Calculations with PET-OMAD-S in UPET give the density and mean nearest-neighbour distance for the 8 crystals that contain titanium in the table below. The mean atomic mass is not a result of the calculations. It follows directly from the formula of each crystal.

| crystal | structure | density (g/cm³) | mean atomic mass (u) | mean nearest-neighbour distance (Å) |
|---|---|---|---|---|
| CaTi2SnS6 | P4/mmm | 3.62 | 44.7 | 2.5315 |
| ZrTiO4 | I-4m2 | 4.42 | 33.8 | 1.9782 |
| TiGe | NiAs type | 5.76 | 60.2 | 2.5963 |
| Sr2HfTiO6 | Fm-3m | 6.50 | 49.8 | 2.1309 |
| TiNbCN | R3m | 6.78 | 41.7 | 2.1401 |
| TiMoC | I-4m2 | 6.87 | 51.9 | 2.0394 |
| HfTi3 | Cu3Au type | 7.48 | 80.5 | 2.9343 |
| TiW7 | Cmmm | 17.65 | 166.8 | 2.7259 |

On the whole, the density is higher where the mean atomic mass is higher, although this is a tendency and not a strict rule. TiGe and TiNbCN go against the tendency. Although the mean atomic mass of TiGe is higher (60.2 u versus 41.7 u), its density is lower than that of TiNbCN (5.76 g/cm³ versus 6.78 g/cm³). Density is mean atomic mass over volume per atom. In TiGe the atoms are heavier than in TiNbCN, but they are also spread out more, 17.373 Å³ versus 10.208 Å³ per atom, and that is what makes TiGe the less dense crystal. The density ranges from 3.62 g/cm³ for CaTi2SnS6 up to 17.65 g/cm³ for TiW7.